### Computed volume per atom and minimum direct gap of crystals that contain silver

The table contains 13 crystals that contain silver together with their volume per atom and minimum direct gap, which were calculated with PBE in VASP 6.6.1.

| crystal | structure | volume per atom (Å³) | minimum direct gap (eV) |
|---|---|---|---|
| K2Na3Ag3Se4 | Cm | 28.97 | 0.978 |
| InAgO2 | P6_3/mmc | 15.36 | 0.907 |
| SrAgSeBr | P4/nmm | 26.73 | 0.724 |
| GaInAg2O4 | P-6m2 | 13.92 | 0.985 |
| K2TaAgS4 | Fddd | 29.19 | 2.486 |
| KZrAgS3 | Cmcm | 23.60 | 0.859 |
| K2AgBi | Cmcm | 37.09 | 0.931 |
| Li4AgCl5 | I4/mmm | 18.61 | 3.813 |
| LiAg3O2 | Ibam | 14.50 | 0.765 |
| V4AgBiO12 | P-1 | 15.67 | 1.517 |
| AgGaS2 | R3m | 19.60 | 0.877 |
| Zr2AgSbO6 | P4/mmm | 13.96 | 1.115 |
| Rb4AgCl5 | Immm | 33.82 | 2.773 |

Within this set of crystals, minimum direct gap and volume per atom showed no clear connection. With a minimum direct gap of 0.978 eV, K2Na3Ag3Se4 was almost level with GaInAg2O4, which had 0.985 eV. The volume per atom of the two, however, was 28.97 Å³ and 13.92 Å³, a clear difference.